Here are 9 crystals of space group I4/mmm that contain oxygen with their lattice parameter a and density. The values come from r2SCAN+D3(BJ) calculations run in VASP.

| crystal | a (Å) | density (g/cm³) |
|---|---|---|
| Ca3Cu2Cl2O4 | 3.837 | 4.1 |
| Gd2CuO4 | 3.870 | 8.3 |
| Sb3S3O2 | 3.819 | 5.5 |
| Ca4As2O | 4.521 | 3.5 |
| Sr2CuBr2O2 | 3.973 | 5.2 |
| Ca4Bi2O | 4.715 | 5.4 |
| Mg3Cu2Cl2O4 | 3.712 | 4.0 |
| Zn3Cu2Cl2O4 | 3.806 | 5.8 |
| CuBi2O4 | 3.916 | 9.5 |

Of all the crystals listed, Ca4Bi2O has the largest lattice parameter a and Mg3Cu2Cl2O4 the smallest lattice parameter a: 4.715 Å and 3.712 Å, respectively. Comparing the lattice parameter a with the density across the table, there is no clear pattern. The mean lattice parameter a is 4.358 Å among the 3 crystals that contain calcium and 3.849 Å among the remaining ones. Compare Ca3Cu2Cl2O4 (lattice parameter a 3.837 Å, density 4.1 g/cm³) with Gd2CuO4 (lattice parameter a 3.870 Å, density 8.3 g/cm³): close in the first, clearly apart in the second.